## Calculated shear modulus and elastic constant C11 for crystals of four elements

The table below lists the shear modulus and elastic constant C11 of 18 crystals of four elements. All values were calculated with PET-OMAD-S in UPET. Whether each of these crystals can be made was not shown by these calculations, and a few of them exist only on paper.

```
crystal	shear modulus (GPa)	C11 (GPa)
Cs2AlInCl6 (Fm-3m)	10	51.22
Cs2SnPbCl6 (P4/mmm)	10	37.25
MgIn4CdSe8 (F-43m)	11	67.69
Cu2HgPbTe4 (I-42m)	13	57.92
Cd4Hg2Se5S (P3m1)	14	70.74
Li2CdGe2Sn (R3m)	21	76.95
BSbAsP (R3m)	27	182.51
Mg2ZnAsP (P3m1)	31	121.60
AlGa2SbAs2 (P3m1)	33	107.29
Ba2SbPS6 (Fm-3m)	38	134.93
Ga3AsPN (P3m1)	42	142.44
Ti2Ta3Si2C3 (R3m)	47	283.37
Li2NbSbO6 (R-3)	86	252.15
Ta6AlSnC4 (P-6m2)	92	316.91
ZrHfNb2N4 (P-6m2)	138	456.61
Zr3HfC3N (R3m)	155	423.54
HfTa4WC6 (P3m1)	160	505.45
HfTi3WC5 (R3m)	169	477.69
```

The highest elastic constant C11 in the table was found for HfTa4WC6, at 505.45 GPa, while the lowest elastic constant C11 was that of Cs2SnPbCl6, at 37.25 GPa. I found that a higher elastic constant C11 usually went together with a higher shear modulus. The trend was broken by BSbAsP and AlGa2SbAs2: although the elastic constant C11 of BSbAsP (182.51 GPa) was higher than that of AlGa2SbAs2 (107.29 GPa), its shear modulus (27 GPa) was lower than that of AlGa2SbAs2 (33 GPa). The 4 crystals that contain hafnium had a mean elastic constant C11 of 465.82 GPa, while the mean for the remaining crystals was 135.93 GPa.